### Density of states near the Fermi level and change in volume per atom of carbon-doped crystals

For 10 carbon-doped crystals, density of states near the Fermi level and change in volume per atom were calculated with PBEsol, using VASP. The results are collected below.

| crystal | crystal structure | defect | DOS within 0.4 eV of the Fermi level (states/eV per atom) | change in volume (%) |
|---|---|---|---|---|
| PdTeSe | P3m1 | C-doped, cell of 27 atoms | 0.442 | -1.2 |
| MoB2 | R-3m | C-doped, cell of 24 atoms | 0.287 | -0.8 |
| Rh6Sn5B2 | P-62m | C-doped, cell of 26 atoms | 0.323 | -0.1 |
| WMo3N4 | P-3m1 | C-doped, cell of 32 atoms | 0.377 | 0.2 |
| ZrMoN2 | P-6m2 | C-doped, cell of 36 atoms | 0.517 | 0.2 |
| ZrTiVN3 | P3m1 | C-doped, cell of 24 atoms | 0.451 | 0.5 |
| Zr4HfN5 | R-3m | C-doped, cell of 30 atoms | 0.312 | 0.5 |
| Zr4O | Pm-3m | C-doped, cell of 35 atoms | 0.814 | 0.7 |
| ZrTiN | Pmn2_1 | C-doped, cell of 24 atoms | 0.572 | 0.7 |
| B4PN3 | Cm | C-doped, cell of 40 atoms | 0.092 | 1.0 |

At 0.814 states/eV per atom, the density of states near the Fermi level of C-doped Zr4O is the highest in the table. At 0.092 states/eV per atom, that of C-doped B4PN3 is the lowest. Knowing the change in volume per atom of a crystal in this table says little about its density of states near the Fermi level. Splitting the table by whether the crystals contain boron gives a mean density of states near the Fermi level of 0.234 states/eV per atom for those 3 and 0.498 states/eV per atom for the others.